Calculated density, minimum direct gap and lattice parameter a of crystals of the NiAs type

In the following table, 8 crystals of the NiAs type are compared by their density, minimum direct gap and lattice parameter a, as calculated with LDA in SIESTA. Unlike the other columns, the mean atomic mass is derived from the formula rather than from the calculations. As is usual for LDA, volumes come out a little below measured values and densities a little above.

| crystal | density (g/cm³) | minimum direct gap (eV) | mean atomic mass (u) | a (Å) |
|---|---|---|---|---|
| MgTe | 4.919 | 1.95 | 75.95 | 4.178 |
| CdS | 6.115 | 0.72 | 72.23 | 3.781 |
| BaO | 6.522 | 2.34 | 76.66 | 3.726 |
| MgS | 2.713 | 3.61 | 28.18 | 3.611 |
| ZnS | 5.127 | 2.04 | 48.72 | 3.552 |
| GaN | 7.281 | 1.87 | 41.87 | 2.960 |
| AlN | 4.111 | 5.47 | 20.49 | 2.815 |
| BN | 3.905 | 5.39 | 12.41 | 2.470 |

At 4.178 Å, MgTe has the largest lattice parameter a in the table, and BN, at 2.470 Å, has the smallest. In most cases, a crystal with a higher mean atomic mass than another also has the larger lattice parameter a of the two. Compared with MgTe, BaO has a higher mean atomic mass (76.66 u versus 75.95 u) but a smaller lattice parameter a (3.726 Å versus 4.178 Å), contrary to the general pattern. Taken as a group, the 3 crystals that contain nitrogen average 2.748 Å in lattice parameter a. The others average 3.770 Å.